We look at the maximum shift of a host atom and outward shift of the neighbours of 13 silicon vacancies. The numbers are calculated, not measured. The method is PBEsol, and the program is VASP 6.6.1.

| crystal | crystal structure | defect | max. shift of a host atom (Å) | mean outward shift of neighbours (Å) |
|---|---|---|---|---|
| SiGeO4 | P-42_1m | Si vacancy, cell of 23 atoms | 0.14 | 0.104 |
| Si5Sn | P3m1 | Si vacancy (site 4 of 5), cell of 23 atoms | 1.37 | -0.494 |
| Pt2SiGe | Pmma | Si vacancy, cell of 31 atoms | 0.15 | 0.084 |
| CoSi2 | fluorite | Si vacancy, cell of 23 atoms | 0.02 | -0.017 |
| Si9Ge | R3m | Si vacancy (site 3 of 9), cell of 29 atoms | 0.46 | -0.337 |
| Ti2Pt2SiGe | R3m | Si vacancy, cell of 23 atoms | 0.08 | 0.067 |
| Si4SnC5 | P3m1 | Si vacancy (site 3 of 4), cell of 29 atoms | 0.40 | 0.340 |
| PdPtSi2 | P2_1/m | Si vacancy (site 1 of 2), cell of 31 atoms | 0.15 | -0.009 |
| Si5GeSnC5 | Cm | Si vacancy (site 4 of 5), cell of 35 atoms | 1.82 | 0.027 |
| Co3NiSi8 | Pmmm | Si vacancy (next to 2 Co and 2 Ni), cell of 23 atoms | 0.11 | -0.100 |
| LaIrSi3 | I4mm | Si vacancy (4-fold site), cell of 24 atoms | 0.06 | 0.027 |
| MoSiGe | I4mm | Si vacancy, cell of 26 atoms | 0.19 | -0.006 |
| MoSi4C5 | P3m1 | Si vacancy (site 4 of 4), cell of 39 atoms | 0.24 | 0.187 |

The maximum shift of a host atom is largest for the Si vacancy in Si5GeSnC5 (1.82 Å). It is smallest for the Si vacancy in CoSi2 (0.02 Å). Compare the outward shift of the neighbours with the maximum shift of a host atom. No clear pattern connects the two in this table. Among the crystals that contain tin, 3 in all, the mean maximum shift of a host atom is 1.20 Å. Among the remaining ones it is 0.16 Å.